# Change in volume per atom and distance to the site's neighbours in point defects in crystals that contain silicon

For 12 point defects in crystals that contain silicon, change in volume per atom and distance to the site's neighbours were calculated with PBE, using GPAW. The table gives the results.

| crystal | crystal structure | defect | change in volume (%) | mean distance to neighbours (Å) |
|---|---|---|---|---|
| NiPt4Si5 | P3m1 | 6.67% Al | 0.15 | 2.59 |
| Si3Sn | R3m | 8.33% Bi | 5.25 | 2.73 |
| SiC | P6_3mc | B-doped, cell of 48 atoms | -1.37 | 1.77 |
| SiPbC2 | R3m | Bi-doped, −1% biaxial strain in the (0001) plane, cell of 28 atoms | 1.10 | 2.26 |
| Si | diamond | 3.12% C | -3.89 | 2.01 |
| WMo2Si6 | C222 | 12.5% Ta | 0.67 | 2.65 |
| Si2Sn | I-4m2 | 25% As | 3.64 | 2.47 |
| CoNi3Si8 | Pm-3m | 12.5% As | 3.85 | 2.43 |
| SiGe | zinc blende | O-doped, cell of 32 atoms | -3.08 | 2.38 |
| Si5Ge3 | Cmm2 | 10% Ga | 1.27 | 2.44 |
| CuSi2P3 | P3m1 | Se-doped, cell of 24 atoms | 2.16 | 2.55 |
| Si3Ge4Pb | Pm | 16.7% Bi | 5.42 | 2.81 |

Of all entries, Si3Ge4Pb with 16.7% Bi shows the largest change in volume per atom (5.42 %) and Si with 3.12% C the smallest (-3.89 %). As a rule, where the distance to the site's neighbours is larger, the change in volume per atom is larger too. WMo2Si6 with 12.5% Ta and CoNi3Si8 with 12.5% As go against this. WMo2Si6 with 12.5% Ta has the larger distance to the site's neighbours (2.65 Å against 2.43 Å), yet its change in volume per atom is smaller: 0.67 % against 3.85 %.